Calculated minimum direct gaps of crystals that contain sulfur

Here we have calculated the minimum direct gaps for 6 crystals that contain sulfur, using revPBE+D3(BJ) as the method and VASP as the program, and collected the results in a table. The geometry of each crystal was taken from a previous relaxation, which used PBE as its method. We should keep in mind that the mean atomic mass is fixed by the formula and is therefore not a calculated result.

```
crystal         minimum direct gap (eV)  mean atomic mass (u)
Cd2SeS (C2/m)                     0.507                    84
Cd2SeS (P3m1)                     0.824                    84
Zn2SeS (R3m)                      1.483                    60
Zn3CdS4 (P3m1)                    1.630                    55
MgCdSeS (R3m)                     1.753                    62
MgZnSeS (P3m1)                    1.778                    50
```

The minimum direct gap and the mean atomic mass generally move in opposite directions here: where the minimum direct gap is larger, the mean atomic mass is usually lower. An exception can be found in MgCdSeS and Zn2SeS. With 1.753 eV, MgCdSeS has a larger minimum direct gap than Zn2SeS with 1.483 eV, yet its mean atomic mass (62 u) is higher than the mean atomic mass of Zn2SeS (60 u).